Calculations with HSE06, carried out in VASP 6.6.1, provide the ionisation energy and band gap of the 11 films that contain phosphorus listed in the table below. Prior to these calculations, the crystal structures were relaxed with PBE.

| crystal | crystal structure | film | ionisation energy (eV) | band gap (eV) |
|---|---|---|---|---|
| Al4InAs2P3(010) | Cm | 4.0 Å | 6.195 | 2.80 |
| AlP(10-10) | wurtzite | 10.1 Å | 6.174 | 2.57 |
| Al5AsP4(11-20) | R3m | 7.8 Å | 6.129 | 2.04 |
| BP(110) | zinc blende | 11.3 Å | 6.032 | 1.05 |
| Al3AsP2(11-20) | P3m1 | 5.9 Å | 5.966 | 1.03 |
| Al2AsP(100) | P-4m2 | 9.9 Å | 5.938 | 1.51 |
| ZnGeP2(110) | I-42d | 5.8 Å | 5.866 | 0.92 |
| Al2InAs2P(100) | Imm2 | 6.1 Å | 5.734 | 1.05 |
| Al3Sb2P(100) | I-4m2 | 8.5 Å | 5.292 | 1.33 |
| P2Te3(010) | Pnma | 5.8 Å | 5.144 | 0.61 |
| K3P(0001) | P6_3/mmc | 10.1 Å | 2.376 | 0.72 |

As a general tendency, rather than a rule, the crystals with a higher ionisation energy are also those with a larger band gap. The tendency does not hold for Al3AsP2(11-20) and Al3Sb2P(100). The ionisation energy is 5.966 eV for Al3AsP2(11-20) and 5.292 eV for Al3Sb2P(100), but the band gap of Al3AsP2(11-20), 1.03 eV, is smaller than the 1.33 eV of Al3Sb2P(100). Among these crystals, the ionisation energy is highest for Al4InAs2P3(010) (6.195 eV) and lowest for K3P(0001) (2.376 eV). With values of 6.129 eV and 6.032 eV, Al5AsP4(11-20) and BP(110) are nearly alike in ionisation energy, whereas their band gap of 2.04 eV and 1.05 eV sets them clearly apart. Separating the 7 crystals that contain aluminium from the remainder gives mean values of the ionisation energy of 5.918 eV and 4.854 eV, respectively.